Density, volume per atom and formation energy of crystals that contain tungsten

Calculations with PBEsol in GPAW 26.7.0 were carried out for 8 crystals that contain tungsten, and the resulting density, volume per atom and formation energy are collected in the table. No calculation is needed for the mean atomic mass, which is fixed by the formula of each crystal.

| crystal | density (g/cm³) | mean atomic mass (u) | volume per atom (Å³) | formation energy (eV/atom) |
|---|---|---|---|---|
| WPbSe4 (I4_1/a) | 7.0 | 118 | 27.827 | -0.1697 |
| TaW (Ama2) | 17.9 | 182 | 16.957 | 0.0871 |
| AuW3 (Fm-3m) | 19.3 | 187 | 16.120 | 0.5497 |
| NbW3Si8 (Cmmm) | 8.8 | 72 | 13.649 | -0.4739 |
| ZrWC2 (P3m1) | 9.2 | 75 | 13.505 | -0.0254 |
| Ni4W (I4/m) | 12.3 | 84 | 11.297 | -0.1321 |
| TiW5N6 (C2/m) | 14.0 | 88 | 10.359 | -0.3906 |
| WC3O8 (C2) | 5.2 | 29 | 9.215 | -1.0477 |

Density and formation energy follow each other loosely: the crystals with a higher density are mostly those with a higher formation energy. An exception is found for TiW5N6 and ZrWC2: TiW5N6 has the higher density of the two (14.0 g/cm³ against 9.2 g/cm³), yet its formation energy is lower (-0.3906 eV/atom against -0.0254 eV/atom). The highest density in the table is found for AuW3 (19.3 g/cm³), and the lowest density for WC3O8 (5.2 g/cm³).